The table below lists the calculated lattice parameter c, lattice parameter b and mean nearest-neighbour distance of 7 crystals of space group Pmn2_1 that contain nitrogen. All values were obtained with PBEsol in GPAW.

```
crystal  c (Å)  b (Å)  mean nearest-neighbour distance (Å)
In2PN     6.18   6.74                                2.254
Al2PN     5.51   6.20                                2.022
InAlN2    5.30   5.84                                1.951
Zn3WN4    5.29   5.61                                1.923
Zn3MoN4   5.28   5.59                                1.915
TaVCN     4.99   5.51                                2.129
MnNF      4.42   4.69                                1.872
```

At the upper end of the lattice parameter c column stands In2PN with 6.18 Å. At the lower end stands MnNF with 4.42 Å. Sorting the crystals by lattice parameter b gives exactly the same order as sorting them by lattice parameter c, with no exception.